The table lists the outward shift of the neighbours and maximum shift of a host atom of 17 point defects in crystals that contain germanium. All values were calculated with PET-MAD-S 1.6+D3(BJ) in UPET 0.3.1.

```
crystal,crystal structure,defect,mean outward shift of neighbours (Å),max. shift of a host atom (Å)
GeSn3Se8,P2/m,"Sn vacancy (site 3 of 3), cell of 23 atoms",0.21,0.97
GeS2,I-42d,"Ge vacancy, cell of 29 atoms",-0.60,0.95
GeSn2Se6,P-31m,"Sn-on-Se antisite, cell of 27 atoms",0.26,0.76
Ge5Sn3,P3m1,"Sn vacancy (site 2 of 3), cell of 31 atoms",-0.40,0.45
SiGe4,C2/m,"Si vacancy, cell of 29 atoms",-0.34,0.39
SiGe2Sn,I-42d,"Si vacancy, −3% biaxial strain in the (001) plane, cell of 31 atoms",-0.32,0.34
SiGeSnN4,Pm,"Sn-on-Ge antisite (site 1 of 2), cell of 28 atoms",0.14,0.21
SiGeS2O2,C2,"Si-on-Ge antisite (next to 4 O), cell of 24 atoms",-0.13,0.20
GeSnSe3S,P3m1,"Se vacancy (site 3 of 3), cell of 23 atoms",0.18,0.18
Ge3N4,P31c,"N vacancy (site 2 of 4), cell of 27 atoms",-0.08,0.15
CuAgHgGeTe4,I-4,"Ge-on-Ag antisite, cell of 32 atoms",0.11,0.13
Si3Ge3N8,P-6,"Si-on-Ge antisite, cell of 28 atoms",-0.08,0.09
SiGe5N8,Pm,"Si-on-Ge antisite (site 5 of 5), cell of 28 atoms",-0.08,0.09
Si2GeN4,P2_1/m,"Si-on-Ge antisite, cell of 28 atoms",-0.08,0.08
Zn2SiGeAs4,I-4,"Si-on-Ge antisite, cell of 40 atoms",-0.06,0.06
SiGe7,Cmm2,"Si-on-Ge antisite (site 2 of 4), −1% biaxial strain in the (110) plane, cell of 32 atoms",-0.05,0.05
Ti2Pt2SiGe,R3m,"Ge vacancy, cell of 23 atoms",0.03,0.04
```

The maximum shift of a host atom is largest for the Sn vacancy in GeSn3Se8, with 0.97 Å. It is smallest for the Ge vacancy in Ti2Pt2SiGe, with 0.04 Å. The maximum shift of a host atom and the outward shift of the neighbours show no clear relation in this table. Split the table into the 3 crystals that contain selenium and the rest. The mean maximum shift of a host atom is 0.64 Å for the first group and 0.23 Å for the second.